The following 16 sheets that contain sulfur were calculated with HSE06@PBE in GPAW 26.7.0, and the table reports their ionisation energy and electron affinity. Structural relaxation was carried out beforehand with rev-vdW-DF2, and the resulting structures were used without further change.

| crystal | form | ionisation energy (eV) | electron affinity (eV) |
|---|---|---|---|
| Sn4SeS3 | single layer | 4.473 | 3.1 |
| Ge4Se3S | single layer | 4.758 | 3.1 |
| SnS | 3 layers | 4.567 | 3.2 |
| Sn4TeSe2S | single layer | 4.271 | 3.3 |
| GeS | 4 layers | 5.227 | 3.3 |
| GePbS3 | single layer | 6.450 | 3.4 |
| Ge2SeS | 4 layers | 5.018 | 3.4 |
| Sn2SeS | 2 layers | 4.531 | 3.4 |
| WS2 | 3 layers | 5.425 | 3.7 |
| MoS2 | single layer | 6.124 | 3.7 |
| CdSnP2S6 | 3 layers | 5.966 | 3.7 |
| GaSBr | single layer | 6.962 | 4.7 |
| ZrSeS | 2 layers | 6.303 | 4.8 |
| Ge2Sb2S5 | 2 layers | 5.558 | 4.8 |
| PtSnSe3S | 2 layers | 5.980 | 4.8 |
| PtS2 | 4 layers | 5.870 | 4.9 |

Of all entries, GaSBr shows the highest ionisation energy (6.962 eV). At the other end stands Sn4TeSe2S, with 4.271 eV. Crystals with a larger electron affinity tend to have a higher ionisation energy as well, although the trend is not without exceptions.

The trend does not hold for Ge2Sb2S5 and GePbS3. Although the electron affinity of Ge2Sb2S5 is larger (4.8 eV compared with 3.4 eV), its ionisation energy of 5.558 eV is lower than the 6.450 eV of GePbS3. Averaged over the 6 crystals that contain tin, the ionisation energy is 4.965 eV. The remaining crystals average 5.769 eV.